### Density of states near the Fermi level and work function for a set of films that contain zirconium

Here are 8 films that contain zirconium with their density of states near the Fermi level and work function. None of these numbers were measured. They come from PBEsol calculations run in CP2K. These calculations start from structures that were already relaxed with PBE.

| crystal | crystal structure | film | DOS within 0.2 eV of the Fermi level (states/eV per atom) | work function (eV) |
|---|---|---|---|---|
| ZrIr3(111) | Cu3Au type | 9.2 Å | 1.14 | 5.038 |
| ZrTiSi2Ge2(110) | F222 | 6.6 Å | 0.50 | 4.754 |
| ZrTiSi4(110) | F222 | 8.6 Å | 0.62 | 4.102 |
| ZrHfN2(11-20) | P-6m2 | 9.5 Å | 0.51 | 3.783 |
| Zr2TiC3(001) | Immm | 14.6 Å | 0.28 | 3.313 |
| Zr3Ti2N5(100) | C2/m | 10.6 Å | 0.44 | 2.959 |
| ZrTiN2(010) | Pmmn | 8.9 Å | 0.43 | 2.595 |
| ZrHf4N5(010) | Immm | 6.8 Å | 0.35 | 2.303 |

Crystals with a higher density of states near the Fermi level mostly have a larger work function as well. The rule is not strict, though. The tendency does not hold for ZrTiN2(010) and Zr2TiC3(001). With 0.43 states/eV per atom against 0.28 states/eV per atom, ZrTiN2(010) has the higher density of states near the Fermi level, but with 2.595 eV against 3.313 eV, its work function is smaller. At the top for density of states near the Fermi level stands ZrIr3(111), with 1.14 states/eV per atom. At the bottom stands Zr2TiC3(001), with 0.28 states/eV per atom.